For 13 crystals of space group R3m, density, elastic constant C13 and mean nearest-neighbour distance were calculated with LAMMPS 22 Jul 2025 at the Stillinger-Weber level, and the results are collected below.

```json
[
  {"crystal": "Zn2CdHgSe4", "density (g/cm³)": 6.263, "C13 (GPa)": 37, "mean nearest-neighbour distance (Å)": 2.50},
  {"crystal": "ZnCd4Te3Se2", "density (g/cm³)": 5.792, "C13 (GPa)": 31, "mean nearest-neighbour distance (Å)": 2.64},
  {"crystal": "Zn2CdHgTe4", "density (g/cm³)": 6.398, "C13 (GPa)": 32, "mean nearest-neighbour distance (Å)": 2.69},
  {"crystal": "ZnCd4Te5", "density (g/cm³)": 5.849, "C13 (GPa)": 29, "mean nearest-neighbour distance (Å)": 2.75},
  {"crystal": "ZnHg4Se5", "density (g/cm³)": 7.787, "C13 (GPa)": 37, "mean nearest-neighbour distance (Å)": 2.57},
  {"crystal": "Cd3Hg2Se3S2", "density (g/cm³)": 6.478, "C13 (GPa)": 35, "mean nearest-neighbour distance (Å)": 2.57},
  {"crystal": "Zn8Hg2Te4SeS5", "density (g/cm³)": 5.714, "C13 (GPa)": 63, "mean nearest-neighbour distance (Å)": 2.46},
  {"crystal": "Zn4Te3Se", "density (g/cm³)": 5.575, "C13 (GPa)": 43, "mean nearest-neighbour distance (Å)": 2.57},
  {"crystal": "CdZnS2", "density (g/cm³)": 4.533, "C13 (GPa)": 49, "mean nearest-neighbour distance (Å)": 2.39},
  {"crystal": "Zn2CdHgS4", "density (g/cm³)": 5.341, "C13 (GPa)": 56, "mean nearest-neighbour distance (Å)": 2.40},
  {"crystal": "ZnCd3SeS3", "density (g/cm³)": 4.944, "C13 (GPa)": 36, "mean nearest-neighbour distance (Å)": 2.46},
  {"crystal": "CdHg4S5", "density (g/cm³)": 7.121, "C13 (GPa)": 46, "mean nearest-neighbour distance (Å)": 2.53},
  {"crystal": "Zn4TeSeS2", "density (g/cm³)": 4.821, "C13 (GPa)": 64, "mean nearest-neighbour distance (Å)": 2.42}
]
```

Ranked by elastic constant C13, Zn4TeSeS2 stands at the top with 64 GPa and ZnCd4Te5 at the bottom with 29 GPa. Where the elastic constant C13 is higher, the mean nearest-neighbour distance is usually smaller. For Zn4Te3Se and ZnCd3SeS3, things go the other way: Zn4Te3Se leads in elastic constant C13 with 43 GPa against 36 GPa, but its mean nearest-neighbour distance is larger, at 2.57 Å compared with 2.46 Å. One more exception appears for Zn8Hg2Te4SeS5 and CdZnS2. Even though Zn8Hg2Te4SeS5 has the higher elastic constant C13, 63 GPa versus 49 GPa for CdZnS2, the mean nearest-neighbour distance of Zn8Hg2Te4SeS5 is larger, with 2.46 Å versus 2.39 Å.